**Crystals of three elements: calculated density of states near the Fermi level, maximum zone-centre phonon frequency without LO shift, mean nearest-neighbour distance and minimum optical phonon frequency**

We calculate the density of states near the Fermi level, maximum zone-centre phonon frequency without LO shift, mean nearest-neighbour distance and minimum optical phonon frequency of 18 crystals of three elements with PBEsol in the unnamed code, and the table below gives the results.

```
crystal    structure  DOS within 0.2 eV of the Fermi level (states/eV per atom)  max. phonon at Γ, no LO shift (cm⁻¹)  mean nearest-neighbour distance (Å)  min. optical phonon at Γ (cm⁻¹)
TiTaIr2       P4/mmm                                                      0.657                                   287                               2.6846                               90
WSiC2          I-42d                                                      0.625                                   710                               1.9269                              -56
TiTaSi        P4/nmm                                                      0.580                                   390                               2.5850                              135
Ba3LaBi2        Immm                                                      1.050                                    95                               3.5162                               35
Ni2Pd4Si3       Amm2                                                      0.228                                   388                               2.3618                               81
LaGa3Pd2      P6/mmm                                                      0.405                                   246                               2.7198                               67
TiMoGe          P3m1                                                      0.680                                   287                               2.5976                              139
ZrTaC2          R-3m                                                      0.283                                   696                               2.2527                              153
CuPtMo2         P4mm                                                      0.740                                   243                               2.6215                              105
HfTiSi2         Pmmm                                                      0.492                                   360                               2.6791                               76
Ta2Al5Rh      P4/mmm                                                      0.570                                   344                               2.7171                               83
MgZn2Cu       P4/mmm                                                      0.246                                   235                               2.6017                              129
In2Ni2Au        P3m1                                                      0.521                                   236                               2.5605                               87
PdPtSi2       P2_1/m                                                      0.235                                   394                               2.4236                               65
Ti3AlGe        Pm-3m                                                      0.930                                   495                               2.5038                             -122
CdSnSb2          R3m                                                      0.216                                   181                               2.7818                               29
MnFeNi          P3m1                                                      1.277                                   343                               2.3684                              124
ScTiN2          R-3m                                                      0.313                                   632                               2.1408                              229
```

Ba3LaBi2 gives the lowest maximum zone-centre phonon frequency without LO shift we find in this table, 95 cm⁻¹, while WSiC2 gives the highest maximum zone-centre phonon frequency without LO shift, 710 cm⁻¹. The maximum zone-centre phonon frequency without LO shift tends to fall as the mean nearest-neighbour distance rises: where the mean nearest-neighbour distance is larger, the maximum zone-centre phonon frequency without LO shift is mostly lower. The tendency does not hold for Ta2Al5Rh and In2Ni2Au. Although Ta2Al5Rh has the larger mean nearest-neighbour distance of the two, 2.7171 Å against 2.5605 Å, its maximum zone-centre phonon frequency without LO shift of 344 cm⁻¹ is higher than the 236 cm⁻¹ of In2Ni2Au. A second exception involves TiTaSi and MnFeNi: TiTaSi has the larger mean nearest-neighbour distance (2.5850 Å against 2.3684 Å), yet its maximum zone-centre phonon frequency without LO shift is higher than that of MnFeNi (390 cm⁻¹ against 343 cm⁻¹).

In the phonon table, a negative frequency marks an imaginary mode. Such a mode shows that the structure is not stable in this form.